**Computed volume per atom and transverse speed of sound for a set of crystals of space group R-3m**

We report the volume per atom and transverse speed of sound of 7 crystals of space group R-3m. Every value results from a calculation with PBEsol in Quantum ESPRESSO.

| crystal | volume per atom (Å³) | transverse speed of sound (km/s) |
|---|---|---|
| Ba2PCl | 34.08 | 2.04 |
| YTlS2 | 25.00 | 2.23 |
| ScInS2 | 21.54 | 2.71 |
| Ge2SeS | 20.23 | 3.12 |
| NiO | 8.74 | 3.24 |
| Rh | 13.57 | 3.32 |
| Zr2NbB6 | 9.72 | 6.03 |

A larger volume per atom mostly goes with a lower transverse speed of sound in this set. Rh and NiO illustrate a departure: the volume per atom is 13.57 Å³ for Rh and 8.74 Å³ for NiO, but the transverse speed of sound of Rh (3.32 km/s) is higher than that of NiO (3.24 km/s). Ba2PCl has the largest volume per atom in the table (34.08 Å³), and NiO has the smallest volume per atom (8.74 Å³).